**Films with (311) faces and their surface energy and mean nearest-neighbour distance**

This table covers surface energy and mean nearest-neighbour distance for 11 films with (311) faces. The numbers come from calculations. They were run in UPET with PET-OMAD-S.

| crystal | crystal structure | film | surface energy (J/m²) | mean nearest-neighbour distance (Å) |
|---|---|---|---|---|
| SrB6(311) | Pm-3m | 3.8 Å | 2.133 | 1.824 |
| W(311) | bcc | 3.8 Å | 3.787 | 2.459 |
| Al2Pt(311) | antifluorite | 10.7 Å | 1.823 | 2.484 |
| Nb(311) | bcc | 4.0 Å | 2.484 | 2.533 |
| Ru(311) | fcc | 13.5 Å | 3.289 | 2.586 |
| Rh(311) | fcc | 17.1 Å | 2.660 | 2.625 |
| Pd(311) | fcc | 10.5 Å | 1.833 | 2.669 |
| LiCd(311) | Fd-3m | 7.8 Å | 0.804 | 2.741 |
| Al(311) | fcc | 8.5 Å | 1.118 | 2.771 |
| In(311) | fcc | 9.7 Å | 0.455 | 3.148 |
| Sr(311) | bcc | 5.1 Å | 0.364 | 3.985 |

There is an inverse trend here. Where the mean nearest-neighbour distance is larger, the surface energy is mostly lower. Not every pair fits. Ru(311) has the larger mean nearest-neighbour distance, 2.586 Å compared with 1.824 Å for SrB6(311). Its surface energy, 3.289 J/m², is higher than the 2.133 J/m² of SrB6(311). Sr(311) has the largest mean nearest-neighbour distance in the table, at 3.985 Å. SrB6(311) has the smallest, at 1.824 Å.